**Volume per atom, maximum zone-centre phonon frequency without LO shift and minimum optical phonon frequency for a set of crystals with the Heusler structure that contain silicon**

This table holds calculated volume per atom, maximum zone-centre phonon frequency without LO shift and minimum optical phonon frequency for 9 crystals with the Heusler structure that contain silicon. The calculations were done in SevenNet at the SevenNet-l3i5 level. One column, the mean atomic mass, comes from the formula rather than from the calculations.

| crystal | volume per atom (Å³) | max. phonon at Γ, no LO shift (cm⁻¹) | min. optical phonon at Γ (cm⁻¹) | mean atomic mass (u) |
|---|---|---|---|---|
| MnFe2Si | 10.90 | 350.0 | 158.3 | 48.68 |
| MnCo2Si | 11.17 | 302.6 | 170.2 | 50.22 |
| VNi2Si | 11.59 | 266.5 | 93.6 | 49.10 |
| Ru2SiGe | 13.31 | 243.5 | 149.2 | 75.71 |
| MnNi2Si | 11.47 | 233.7 | 136.7 | 50.10 |
| Ru2SiAs | 13.50 | 204.9 | 103.0 | 76.29 |
| Co2WSi | 12.19 | 175.3 | -48.7 | 82.45 |
| Ni2ReSi | 12.27 | 174.7 | 112.0 | 82.92 |
| Co2MoSi | 12.27 | 156.4 | -108.7 | 60.48 |

On the whole, a higher mean atomic mass goes together with a larger volume per atom in this table. Compare MnCo2Si with VNi2Si. The mean atomic mass of MnCo2Si is higher (50.22 u against 49.10 u), while its volume per atom is smaller (11.17 Å³ against 11.59 Å³), contrary to the tendency.

In the phonon table, a negative frequency stands for an imaginary one. An imaginary frequency means that the structure is not stable in this form.